## Mean nearest-neighbour distance and Young's modulus of crystals that contain germanium

The table lists the mean nearest-neighbour distance and Young's modulus of 6 crystals that contain germanium, calculated with LDA in Quantum ESPRESSO.

| crystal | structure | mean nearest-neighbour distance (Å) | Young's modulus (GPa) |
|---|---|---|---|
| BaMgGe | half-Heusler | 3.0983 | 30 |
| Li2Al2SiGe | P-4m2 | 2.5319 | 129 |
| TiNiGe | half-Heusler | 2.3983 | 242 |
| SiGe | zinc blende | 2.3798 | 145 |
| CaGeO3 | cubic perovskite | 2.0046 | 332 |
| GeC | zinc blende | 1.9615 | 374 |

Of the crystals listed, GeC has the highest Young's modulus (374 GPa) and BaMgGe the lowest (30 GPa). The Young's modulus tends to fall as the mean nearest-neighbour distance rises across the table. TiNiGe and SiGe are one exception. TiNiGe has the larger mean nearest-neighbour distance of the two, 2.3983 Å compared with 2.3798 Å, while its Young's modulus, 242 GPa, is higher than that of SiGe, 145 GPa.